**Table of minimum optical phonon frequency, Young's modulus and maximum zone-centre phonon frequency without LO shift for crystals of space group Cm that contain tin**

For each of 13 crystals of space group Cm that contain tin the table gives minimum optical phonon frequency, Young's modulus and maximum zone-centre phonon frequency without LO shift from PET-MAD-S 1.6 calculations run in UPET.

| crystal | min. optical phonon at Γ (cm⁻¹) | Young's modulus (GPa) | max. phonon at Γ, no LO shift (cm⁻¹) |
|---|---|---|---|
| Cs6ZnSnS6 | 34 | 17.8 | 347.19 |
| GeSnTeS | 71 | 37.1 | 225.90 |
| Ge2Sn2Te3Se | 46 | 44.5 | 161.07 |
| Sn8Pb2Te5Se5 | 22 | 46.5 | 144.06 |
| SiSnPb | 33 | 56.1 | 320.66 |
| Ge5Sn7 | 35 | 65.7 | 238.79 |
| Ge3Sn5C2 | 40 | 77.9 | 566.94 |
| Si3Ge4Sn3 | 57 | 87.2 | 376.33 |
| Si7Ge3Sn2 | 44 | 107.3 | 480.38 |
| Si5Ge4SnC2 | 89 | 154.7 | 709.33 |
| Al2WSnO8 | 52 | 188.3 | 1007.29 |
| Si5GeSnC5 | 98 | 294.1 | 815.15 |
| Si4SnC5 | 157 | 370.6 | 857.38 |

Al2WSnO8 has the highest maximum zone-centre phonon frequency without LO shift in the table (1007.29 cm⁻¹), and Sn8Pb2Te5Se5 has the lowest maximum zone-centre phonon frequency without LO shift (144.06 cm⁻¹). In this table, a higher maximum zone-centre phonon frequency without LO shift usually comes with a higher Young's modulus. An exception: Cs6ZnSnS6 has a higher maximum zone-centre phonon frequency without LO shift than Sn8Pb2Te5Se5 (347.19 cm⁻¹ against 144.06 cm⁻¹), yet its Young's modulus is lower (17.8 GPa against 46.5 GPa). Mean maximum zone-centre phonon frequency without LO shift: 177.01 cm⁻¹ for the 3 crystals that contain tellurium, 571.94 cm⁻¹ for the remaining ones. Some of these crystals exist only on paper, and calculations of this kind do not show which of them can be made.